For 8 crystals that contain platinum, I calculated the formation energy, mean nearest-neighbour distance and density with optB88-vdW in VASP 6.6.1, and the results are in the table below. Unlike the other columns, the mean atomic mass is simply worked out from the formula.

| crystal | structure | formation energy (eV/atom) | mean nearest-neighbour distance (Å) | density (g/cm³) | mean atomic mass (u) |
|---|---|---|---|---|---|
| AgPt5 | P4/mmm | 0.01 | 2.81 | 18.72 | 180.54 |
| PtB | P6_3/mmc | 0.19 | 1.99 | 14.86 | 102.95 |
| NiPtRu2 | P2/m | 0.11 | 2.67 | 13.84 | 113.98 |
| Pd3Pt | P-6m2 | 0.02 | 2.77 | 13.83 | 128.59 |
| NiCu2Pt | R3m | -0.02 | 2.55 | 12.28 | 95.22 |
| FeNi6Pt | P4/mmm | -0.06 | 2.50 | 10.78 | 75.39 |
| In2Pt | antifluorite | -0.46 | 2.80 | 10.40 | 141.57 |
| Ga2Pt | antifluorite | -0.55 | 2.60 | 10.21 | 111.51 |

There is a tendency for a higher density to come with a higher formation energy. Compare AgPt5 with NiPtRu2. The density of AgPt5 is higher (18.72 g/cm³ against 13.84 g/cm³), and still its formation energy of 0.01 eV/atom is lower than that of NiPtRu2, which is 0.11 eV/atom. In terms of density, the range runs from 10.21 g/cm³ for Ga2Pt up to 18.72 g/cm³ for AgPt5.